### Calculated mean nearest-neighbour distance, basal-plane Drude plasma energy and formation energy for crystals of space group I4mm

This table lists the mean nearest-neighbour distance, basal-plane Drude plasma energy and formation energy of 10 crystals of space group I4mm. The values were calculated with PBEsol in VASP 6.6.1.

```
crystal     mean nearest-neighbour distance (Å)  basal-plane Drude plasma energy (eV)  formation energy (eV/atom)
Ti2NbCN2                                  2.101                                  7.85                     −1.4291
Hf2NbCN2                                  2.217                                  7.84                     −1.4631
Zr2NbCN2                                  2.229                                  7.56                     −1.4102
NiCu2AuSn2                                2.553                                  7.03                     −0.1200
Hf2VCN2                                   2.129                                  5.73                     −1.3605
SrMg2InSn                                 2.996                                  4.57                     −0.4181
LaIrSi3                                   2.526                                  4.00                     −0.9201
TiAlCo                                    2.483                                  3.36                     −0.4654
LaRhPb3                                   2.793                                  3.13                     −0.3444
WSiGe                                     2.629                                  2.62                     −0.2114
```

The basal-plane Drude plasma energy ranges from 2.62 eV for WSiGe to 7.85 eV for Ti2NbCN2. Crystals with a larger mean nearest-neighbour distance tend to have a lower basal-plane Drude plasma energy. This is a general trend and not a strict rule.

One exception can be seen when Zr2NbCN2 is compared with Hf2VCN2. Zr2NbCN2 has the larger mean nearest-neighbour distance, 2.229 Å against 2.129 Å. But its basal-plane Drude plasma energy is higher, 7.56 eV against 5.73 eV. The 3 crystals that contain niobium have a mean basal-plane Drude plasma energy of 7.75 eV. The other crystals have a mean basal-plane Drude plasma energy of 4.35 eV.